# Computed density, elastic constant C11 and Poisson's ratio for crystals of space group P3m1

Using the unnamed code with PBEsol, we computed the density, elastic constant C11 and Poisson's ratio of 7 crystals of space group P3m1, and the table reports the results.

```
crystal,density (g/cm³),C11 (GPa),Poisson's ratio
Al6Cu3Ir,6.091,231.15,0.24
Al6SbP5,2.791,138.57,0.28
Ta2NbSiC4,8.505,337.61,0.34
MgZn2CdS4,3.847,98.30,0.34
ZrCdN2,7.062,315.80,0.35
CaZnO2,3.967,136.50,0.39
Sc3GaAs4,4.304,84.44,0.43
```

In general, the density is higher where the elastic constant C11 is higher, with some exceptions. Compared with Sc3GaAs4, Al6SbP5 has a higher elastic constant C11 (138.57 GPa versus 84.44 GPa) but a density that is lower (2.791 g/cm³ versus 4.304 g/cm³), contrary to the general tendency.